Mean nearest-neighbour distance and surface energy of films with (311) faces

Listed here are 8 films with (311) faces together with their mean nearest-neighbour distance and surface energy, which were obtained from PBEsol calculations in GPAW 26.7.0.

| crystal | crystal structure | film | mean nearest-neighbour distance (Å) | surface energy (J/m²) |
|---|---|---|---|---|
| NiCu2(311) | fluorite | 11.4 Å | 2.32 | 1.808 |
| AuGe2(311) | fluorite | 3.7 Å | 2.44 | 0.840 |
| Cu(311) | fcc | 9.7 Å | 2.48 | 1.887 |
| Nb(311) | bcc | 4.0 Å | 2.52 | 2.666 |
| Mo(311) | bcc | 5.7 Å | 2.56 | 3.454 |
| Rh(311) | fcc | 12.5 Å | 2.62 | 2.829 |
| Pt(311) | fcc | 7.1 Å | 2.66 | 2.223 |
| Ta(311) | bcc | 6.4 Å | 2.69 | 3.022 |

- With 3.454 J/m², Mo(311) shows the highest surface energy in the table, while the lowest surface energy, 0.840 J/m², belongs to AuGe2(311).
- Crystals with a higher surface energy tend to have a larger mean nearest-neighbour distance as well.
- One deviation concerns Mo(311) and Pt(311), where the surface energy is higher for Mo(311) (3.454 J/m², compared with 2.223 J/m² for Pt(311)) but the mean nearest-neighbour distance of Mo(311) (2.56 Å) is smaller than that of Pt(311) (2.66 Å).